### Crystals that contain titanium: densities of states near the Fermi level

The densities of states near the Fermi level given here for 13 crystals that contain titanium are computed values. They come from r2SCAN calculations carried out with GPAW 26.7.0. Before these calculations, all structures had been relaxed with PBE+D3(BJ). The mean atomic mass is not a calculated result. It follows directly from the chemical formula.

| crystal | DOS within 0.2 eV of the Fermi level (states/eV per atom) | mean atomic mass (u) |
|---|---|---|
| TiTaTeS3 (P3m1) | 0.67 | 75.43 |
| TiReSe2S2 (P-6m2) | 0.51 | 76.02 |
| TiTaSe2S2 (C2/m) | 0.38 | 75.15 |
| TiTeSe (P3m1) | 0.36 | 84.81 |
| ZrHfTiTe6 (P3m1) | 0.32 | 120.35 |
| TiSe2 (CdI2 type) | 0.24 | 68.60 |
| TiSnSe4 (P2/m) | 0.24 | 80.41 |
| TiSn2Se6 (C2/m) | 0.18 | 84.35 |
| TiSeS (P3m1) | 0.18 | 52.97 |
| Ti2SeS3 (P3m1) | 0.15 | 45.15 |
| TiSnS4 (C2/m) | 0.11 | 49.14 |
| ZrTiP2Cl2 (Pmm2) | 0.11 | 45.32 |
| TiS2 (CdI2 type) | 0.10 | 37.33 |

- Sorting by density of states near the Fermi level roughly sorts the crystals by mean atomic mass as well. Where the density of states near the Fermi level is higher, the mean atomic mass is usually higher.
- An example against the trend is TiTaTeS3. Its density of states near the Fermi level of 0.67 states/eV per atom exceeds the 0.32 states/eV per atom of ZrHfTiTe6. Its mean atomic mass of 75.43 u is nonetheless lower than that of ZrHfTiTe6, which is 120.35 u.
- The tendency also fails for TiTaSe2S2 compared with TiSn2Se6. The density of states near the Fermi level is 0.38 states/eV per atom for TiTaSe2S2 and 0.18 states/eV per atom for TiSn2Se6, so TiTaSe2S2 has the higher density of states near the Fermi level. The mean atomic mass is 75.15 u for TiTaSe2S2 and 84.35 u for TiSn2Se6, so that of TiTaSe2S2 is lower.
- The density of states near the Fermi level of TiTaTeS3 is the highest in this set, at 0.67 states/eV per atom. At the other end, TiS2 has a density of states near the Fermi level of 0.10 states/eV per atom.
- The mean density of states near the Fermi level is 0.45 states/eV per atom for the 3 crystals that contain tellurium. It is 0.22 states/eV per atom for all other crystals listed.